We look at the band gap and effective electron mass of 14 crystals that contain phosphorus. The numbers are calculated, not measured. The method is GLLB-SC, and the program is GPAW 26.7.0. These calculations use structures that were relaxed with PBE.

| crystal | band gap (eV) | electron mass (mₑ) |
|---|---|---|
| Li3PS4 (I-42m) | 4.9 | 1.304 |
| B6P (R-3m) | 3.6 | 0.368 |
| Al3InP4 (Cm) | 2.8 | 0.412 |
| GaPSe4 (I-4) | 2.7 | 0.799 |
| MgSnP2 (I-42d) | 2.4 | 0.186 |
| AlGa6InP8 (Pm) | 2.3 | 0.171 |
| AlIn2P3 (I-4m2) | 2.2 | 0.137 |
| Y3ZnTlAs2P2 (Cmm2) | 1.8 | 0.711 |
| Ga3InP4 (Cm) | 1.7 | 0.147 |
| AlGa3As3P (Amm2) | 1.4 | 0.079 |
| BaCd2P2 (P-3m1) | 1.4 | 0.162 |
| BaPbPI (Pmm2) | 0.9 | 0.683 |
| Cd4PTe2Br (Pmm2) | 0.9 | 0.109 |
| ZnSnAsP (Cc) | 0.6 | 0.041 |

The effective electron mass is largest for Li3PS4 (1.304 mₑ). It is smallest for ZnSnAsP (0.041 mₑ). The effective electron mass and the band gap tend to go together. A larger effective electron mass mostly comes with a larger band gap. One exception is BaPbPI against AlIn2P3. BaPbPI has the larger effective electron mass (0.683 mₑ against 0.137 mₑ). Yet its band gap is smaller: 0.9 eV against 2.2 eV.